**Crystals that contain tellurium: minimum direct gaps**

The minimum direct gaps given here for 10 crystals that contain tellurium are computed values. They come from LDA calculations carried out with SIESTA 5.4.2. All calculations start from structures that r2SCAN had already relaxed. The column for mean atomic mass needs no calculation. The formula of each crystal determines it. These calculations say nothing about whether all the crystals can be made. A few of them exist only on paper.

| crystal | mean atomic mass (u) | minimum direct gap (eV) |
|---|---|---|
| Zn2HgTe3 (P3m1) | 119.02 | 0.19 |
| Ge2SnTe2Se (Cm) | 99.69 | 0.43 |
| Zn5HgTe6 (P3m1) | 107.76 | 0.43 |
| Pb4TeSeS2 (C2/m) | 137.44 | 0.49 |
| Zn2Cd4Te5Se (Pmm2) | 108.11 | 0.54 |
| Ge3SnTe4 (Cm) | 105.88 | 0.58 |
| ZnCdTe2 (P3m1) | 108.25 | 0.62 |
| Mg2ZnHgTe3S (Pmm2) | 91.18 | 0.66 |
| Mg3Cd3Te4S2 (Pm) | 82.06 | 0.72 |
| MgTe (rock salt) | 75.95 | 2.13 |

Of all crystals listed, MgTe has the largest minimum direct gap (2.13 eV). Zn2HgTe3 has the smallest minimum direct gap (0.19 eV). The minimum direct gap generally decreases with increasing mean atomic mass. This holds for most, though not necessarily all, of the crystals. The trend does not hold for ZnCdTe2 and Ge2SnTe2Se. ZnCdTe2 has a higher mean atomic mass than Ge2SnTe2Se (108.25 u and 99.69 u). Its minimum direct gap of 0.62 eV is still larger than the 0.43 eV of Ge2SnTe2Se. The mean minimum direct gap is 1.17 eV for the 3 crystals that contain magnesium. It is 0.47 eV for all other crystals listed.